### Computed surface energy and density of states near the Fermi level for a set of films that contain tungsten

We report the surface energy and density of states near the Fermi level of 15 films that contain tungsten, calculated at the PBEsol level with VASP 6.6.1.

```
crystal         crystal structure    film  surface energy (J/m²)  DOS within 0.2 eV of the Fermi level (states/eV per atom)
WO2(001)                   rutile   9.3 Å                  1.827                                                       0.31
NbWSi4(100)                  C2/m  16.0 Å                  2.368                                                       0.44
NbW2Mo2(010)                 Fmmm   4.5 Å                  3.074                                                       1.01
WP2(010)                   Cmc2_1  22.3 Å                  1.703                                                       0.29
WMoSi4(110)                  C2/m   8.9 Å                  2.482                                                       0.47
Ta2W(010)                    Fmmm   6.9 Å                  2.929                                                       1.06
NbWMoSi6(100)                Fmm2   9.1 Å                  2.391                                                       0.58
TaW3Si8(010)                 Cmmm   7.9 Å                  2.591                                                       0.61
TiWSi2Ge2(110)               F222   8.2 Å                  2.112                                                       0.59
Ru3W(0001)               P6_3/mmc   8.6 Å                  2.816                                                       1.02
WMo4(010)                    Fmmm   8.9 Å                  3.182                                                       0.91
TaW3(010)                    Cmmm   4.5 Å                  3.288                                                       1.17
ZrWTe8(110)                  P422  18.3 Å                  0.269                                                       0.32
W2C(010)                     Pbcn  12.1 Å                  3.504                                                       0.54
TaW(100)                     C2/m  16.0 Å                  3.741                                                       0.82
```

The density of states near the Fermi level is highest for TaW3(010), at 1.17 states/eV per atom, and lowest for WP2(010), at 0.29 states/eV per atom. On the whole, the data show a positive tendency, with a higher surface energy mostly found alongside a higher density of states near the Fermi level. One exception is Ru3W(0001) relative to W2C(010). The density of states near the Fermi level is 1.02 states/eV per atom for Ru3W(0001) and 0.54 states/eV per atom for W2C(010), but the surface energy of Ru3W(0001), 2.816 J/m², is lower than the 3.504 J/m² of W2C(010). Among the 4 crystals that contain tantalum, the mean density of states near the Fermi level is 0.92 states/eV per atom. The remaining crystals have a mean of 0.59 states/eV per atom.